## A table of gap between filled and empty levels and maximum atomic spin moment for point defects in crystals that contain indium

The gap between filled and empty levels and maximum atomic spin moment shown below were not measured but calculated, with B3LYP in VASP, for 6 point defects in crystals that contain indium. The geometry of each crystal was taken from a previous relaxation, which used r2SCAN as its method.

<table>
<tr><th>crystal</th><th>crystal structure</th><th>defect</th><th>gap between filled and empty levels (eV)</th><th>max. spin moment of an atom (μB)</th></tr>
<tr><td>GaInN2</td><td>P3m1</td><td>Hg-doped, cell of 36 atoms</td><td>0.00</td><td>0.180</td></tr>
<tr><td>Sc2GaInN4</td><td>P3m1</td><td>Sc vacancy (site 2 of 2), cell of 31 atoms</td><td>1.48</td><td>0.572</td></tr>
<tr><td>ZnAlInSe4</td><td>I-4</td><td>N-doped, cell of 35 atoms</td><td>1.58</td><td>0.552</td></tr>
<tr><td>AlGa3In2N6</td><td>P3m1</td><td>In vacancy (site 1 of 2), cell of 35 atoms</td><td>1.06</td><td>0.534</td></tr>
<tr><td>Sc3Ga2InN6</td><td>P3m1</td><td>Ga vacancy (site 1 of 2), cell of 47 atoms</td><td>0.00</td><td>0.283</td></tr>
<tr><td>NbInO4</td><td>P2/c</td><td>Ti-doped, cell of 24 atoms</td><td>0.00</td><td>0.182</td></tr>
</table>

The gap between filled and empty levels and the maximum atomic spin moment generally go up together here: where the gap between filled and empty levels is larger, the maximum atomic spin moment is usually larger too. An exception can be found in N-doped ZnAlInSe4 and the Sc vacancy in Sc2GaInN4. With 1.58 eV, N-doped ZnAlInSe4 has a larger gap between filled and empty levels than the Sc vacancy in Sc2GaInN4 with 1.48 eV, yet its maximum atomic spin moment (0.552 μB) is smaller than the maximum atomic spin moment of the Sc vacancy in Sc2GaInN4 (0.572 μB). Of all the crystals listed, the Sc vacancy in Sc2GaInN4 has the largest maximum atomic spin moment (0.572 μB) and Hg-doped GaInN2 the smallest (0.180 μB).